None of the values in this table are measured. The band gaps of these 10 crystals of space group Cm that contain oxygen come from rSCAN calculations carried out in VASP. The structures used here had already been relaxed with another method, r2SCAN. Unlike the other columns, the mean atomic mass needs no calculation, since the formula alone fixes it.

```
crystal        mean atomic mass (u)  band gap (eV)
Ba3SrCu4O8                    55.11           0.00
TiV3O8                        27.39           0.00
HfIn4Si2GeO14                 45.03           3.08
TiNbO4                        34.13           0.00
MgZn4O5                       36.58           1.60
Ta2Nb4O15                     46.36           3.08
HfAl4Si2GeO14                 29.05           4.64
HfGa4Si2GeO14                 36.83           3.57
ZrHf2GeO8                     54.07           4.24
MgZnGe2O6                     33.09           1.01
```

The band gap and the mean atomic mass of these crystals do not follow each other in any clear way. Among the crystals that contain hafnium, of which there are 4, the band gap averages 3.88 eV. The rest of the table averages 0.95 eV. Keep in mind that such calculations say nothing about whether every one of these crystals can actually be made, and some are known only on paper.